Crystals of space group I4/mmm that contain silicon compared by Poisson's ratio, heat capacity at 300 K and longitudinal speed of sound

Using UPET 0.3.1 at the PET-OMAD-S level, we have calculated the Poisson's ratio, heat capacity at 300 K and longitudinal speed of sound of 9 crystals of space group I4/mmm that contain silicon, and the table below sets them side by side.

| crystal | Poisson's ratio | isobaric heat capacity at 300 K (J/(K·mol of atoms)) | longitudinal speed of sound (km/s) |
|---|---|---|---|
| LaIr2Si2 | 0.2266 | 22.6 | 5.1 |
| LaRu2Si2 | 0.2820 | 22.5 | 5.3 |
| BaMg2Si2 | 0.1688 | 23.5 | 5.4 |
| HfNi2Si2 | 0.3268 | 22.1 | 5.5 |
| LaCo2Si2 | 0.2319 | 22.5 | 5.9 |
| LuOs2Si2 | 0.3249 | 22.5 | 4.6 |
| ScCu2Si2 | 0.2880 | 22.6 | 6.2 |
| LaRh2Si2 | 0.2600 | 22.7 | 5.5 |
| YOs2Si2 | 0.2882 | 22.5 | 5.0 |

We can see a general tendency here: where the heat capacity at 300 K is higher, the Poisson's ratio is mostly lower. ScCu2Si2 is one case that doesn't fit. Its heat capacity at 300 K of 22.6 J/(K·mol of atoms) is higher than the 22.5 J/(K·mol of atoms) of LaCo2Si2. Its Poisson's ratio of 0.2880 is higher than the 0.2319 of LaCo2Si2.